For 20 crystals of space group Fd-3m, the mean nearest-neighbour distance and density were calculated with MACE-MPA-0+D3(BJ), using MACE. The results are gathered in the table below. We should keep in mind that the mean atomic mass is taken from the formula. It is not a calculated result.

```
crystal   mean nearest-neighbour distance (Å)  mean atomic mass (u)  density (g/cm³)
SiO2                                   1.6113                  20.0              1.9
Si3N4                                  1.8102                  20.0              4.0
Ge3N4                                  1.9305                  39.1              6.5
La2Si2O7                               1.9564                  40.5              6.0
In2Ge2O7                               1.9621                  44.3              6.8
Ta2Zn2O7                               2.0354                  55.0              7.4
Ca2Ta2O7                               2.0636                  50.4              6.4
Ru2Bi2O7                               2.0709                  66.6              8.7
Ca2Nb2O7                               2.0745                  34.4              4.3
Sr2Ta2O7                               2.0911                  59.0              7.0
Hf3N4                                  2.0961                  84.5             10.9
Sn3N4                                  2.1100                  58.9              7.5
NaTaO3                                 2.1149                  50.4              5.9
Y2Hf2O7                                2.1219                  58.8              7.5
Zr3N4                                  2.1291                  47.1              5.8
Ba2Ta2O7                               2.1361                  68.1              7.5
Bi2O3                                  2.1530                  93.2              8.7
ScInN2                                 2.2642                  46.9              6.6
SnS2                                   2.5736                  60.9              4.5
La2AsN                                 2.7750                  91.7              6.7
```

The mean nearest-neighbour distance of La2AsN, 2.7750 Å, is the largest in the table, while that of SiO2, 1.6113 Å, is the smallest. There is a tendency in the table for the mean atomic mass to be higher where the mean nearest-neighbour distance is larger. The tendency is not without exceptions. Compare ScInN2 with Ru2Bi2O7: the mean nearest-neighbour distance of ScInN2, 2.2642 Å, is larger than the 2.0709 Å of Ru2Bi2O7, and yet the mean atomic mass of ScInN2, 46.9 u, is lower than that of Ru2Bi2O7, 66.6 u. A clear trend appears in Si3N4 1.8102 Å, Ge3N4 1.9305 Å, Sn3N4 2.1100 Å, where only one element changes down a group: the mean nearest-neighbour distance increases from each crystal to the next.